## Films that contain mercury and their calculated band gap, ionisation energy and surface energy

Below are the band gap, ionisation energy and surface energy of 8 films that contain mercury. They were calculated with PBEsol. The program was GPAW.

| crystal | crystal structure | film | band gap (eV) | ionisation energy (eV) | surface energy (J/m²) |
|---|---|---|---|---|---|
| K2HgAs(10-10) | P6_3/mmc | 9.0 Å | 0.176 | 2.402 | 0.09 |
| K2HgO2(100) | I4/mmm | 3.9 Å | 1.913 | 2.799 | 0.27 |
| MnHgTeSe(11-20) | P3m1 | 4.4 Å | 0.579 | 4.897 | 0.25 |
| HgSe(10-10) | wurtzite | 11.3 Å | 0.311 | 5.280 | 0.18 |
| Cd3HgTe4(010) | Cm | 9.2 Å | 1.398 | 5.327 | 0.21 |
| ZnHgSe2(100) | Pna2_1 | 10.7 Å | 0.882 | 5.494 | 0.26 |
| ZnHgSeS(11-20) | P3m1 | 8.0 Å | 1.318 | 5.675 | 0.16 |
| MgHgSe2(11-20) | R3m | 4.3 Å | 1.966 | 5.873 | 0.29 |

As a rule, a higher surface energy goes with a larger band gap in this table. Compare MnHgTeSe(11-20) with ZnHgSeS(11-20). The surface energy is higher for MnHgTeSe(11-20) (0.25 J/m² against 0.16 J/m²). The band gap is smaller for MnHgTeSe(11-20) (0.579 eV against 1.318 eV). This runs against the tendency. Among these crystals, the surface energy is highest for MgHgSe2(11-20) (0.29 J/m²). It is lowest for K2HgAs(10-10) (0.09 J/m²).